For 13 crystals of space group P3m1, the table reports density and Fermi velocity as obtained from calculations with PBEsol. These calculations were carried out in the unnamed code.

```
crystal	density (g/cm³)	mean Fermi velocity (×10⁵ m/s)
PdTeSe	8.09	5.9
RhRu	12.60	4.7
AlRh	7.58	4.7
WSiC2	8.50	4.7
NbVN	7.34	4.6
NbRuMo	10.44	3.8
Nb2CN	6.58	3.7
NbVB	6.70	3.3
WMoSi	11.53	3.3
SnSbCl	5.17	3.2
TiAl2Ag	5.37	2.4
ZrCrCN	6.60	2.4
InCuO2	6.43	2.0
```

At 5.9 ×10⁵ m/s, the Fermi velocity of PdTeSe is the highest in the set. At 2.0 ×10⁵ m/s, that of InCuO2 is the lowest. Where the density is higher, the Fermi velocity is usually higher as well. WMoSi runs against this tendency when compared with AlRh. Its density is higher, with 11.53 g/cm³ as opposed to 7.58 g/cm³. Its Fermi velocity, however, is lower, with 3.3 ×10⁵ m/s as opposed to 4.7 ×10⁵ m/s. RhRu likewise breaks the pattern relative to PdTeSe. It has the higher density of the two, 12.60 g/cm³ compared with 8.09 g/cm³. Its Fermi velocity is nonetheless lower, 4.7 ×10⁵ m/s compared with 5.9 ×10⁵ m/s.